## Calculated volume per atom, density and density of states near the Fermi level of crystals of space group Immm

For 10 crystals of space group Immm, the volume per atom, density and density of states near the Fermi level listed here were calculated with PBEsol, using VASP. The mean atomic mass in the table is not a result of the calculations but follows from the formula.

| crystal | volume per atom (Å³) | density (g/cm³) | mean atomic mass (u) | DOS within 0.2 eV of the Fermi level (states/eV per atom) |
|---|---|---|---|---|
| Ni6Pd | 11.046 | 9.848 | 65.51 | 1.64 |
| CrNi2 | 10.479 | 8.947 | 56.46 | 0.94 |
| Zr2NbO6 | 10.594 | 6.468 | 41.26 | 0.62 |
| Ti4VN5 | 9.132 | 5.682 | 31.24 | 0.50 |
| Ti4TaN5 | 9.571 | 7.677 | 44.25 | 0.43 |
| Ti2TaN3 | 9.735 | 9.060 | 53.12 | 0.41 |
| Hg2PbTeSe2 | 26.382 | 9.378 | 148.99 | 0.33 |
| CoRu2Si6 | 13.776 | 5.753 | 47.73 | 0.32 |
| Hf2NbN3 | 11.062 | 12.307 | 81.98 | 0.31 |
| Hf3BN2 | 12.054 | 13.185 | 95.72 | 0.24 |

- A higher mean atomic mass is, for the most part, accompanied by a higher density.
- One exception is Hg2PbTeSe2: its mean atomic mass is higher than that of Hf2NbN3 (148.99 u against 81.98 u), yet its density, 9.378 g/cm³, is lower than that of Hf2NbN3, 12.307 g/cm³.
- A larger volume per atom explains why Hg2PbTeSe2 is less dense than Hf2NbN3: its atoms take up 26.382 Å³, against 11.062 Å³, while their mean mass is the higher.
- Of the crystals listed, Hf3BN2 has the highest density, 13.185 g/cm³, and Ti4VN5 the lowest, 5.682 g/cm³.